Data set: distance to the site's neighbours and change in volume per atom of point defects in crystals that contain iron

The table below covers 15 point defects in crystals that contain iron and gives the distance to the site's neighbours and change in volume per atom of each. MACE-MPA-0 calculations in MACE supply every value.

```
crystal    crystal structure                                           defect  mean distance to neighbours (Å)  change in volume (%)
Fe3Ge2                 P-6m2                                         16.7% Al                             2.63                  3.39
FeNiPt                  P3m1                                         11.1% Cu                             2.66                 -1.25
Fe4Ni7Pt5              P-4m2                                           20% Ag                             2.64                  0.77
Fe                      R-3m   5% Co, +4.5% biaxial strain in the (111) plane                             2.50                 -0.13
FeBO3                   R-3c                                         12.5% Si                             1.69                  1.10
Fe3Co5Pt2             P4/mmm                                         16.7% Ga                             2.49                  0.34
MnFePt6               P4/mmm                                         16.7% Ag                             2.81                  1.27
Fe3Ge             Cu3Au type                                           25% As                             2.60                  0.11
Fe3Ni5Pt4               Pmmm                                           25% Zn                             2.63                 -1.38
FeCoNiPt                Pmmm  12.5% Au, −1% biaxial strain in the (001) plane                             2.63                  0.32
Fe3PO7                   R3m                        F-doped, cell of 33 atoms                             1.66                  1.96
FeCoSi4                 R-3m                       Al-doped, cell of 24 atoms                             2.51                  3.47
Fe3Ni8Pt                Pmmm                                         6.25% Co                             2.52                  0.09
FeS2                    Pnnm                       Cl-doped, cell of 24 atoms                             2.35                  1.16
MnFeNi5Pt               Immm                       Au-doped, cell of 32 atoms                             2.59                  0.58
```

MnFePt6 with 16.7% Ag has the largest distance to the site's neighbours in the table, at 2.81 Å, and F-doped Fe3PO7 has the smallest, at 1.66 Å. Across these crystals, the change in volume per atom and the distance to the site's neighbours do not relate in any obvious pattern.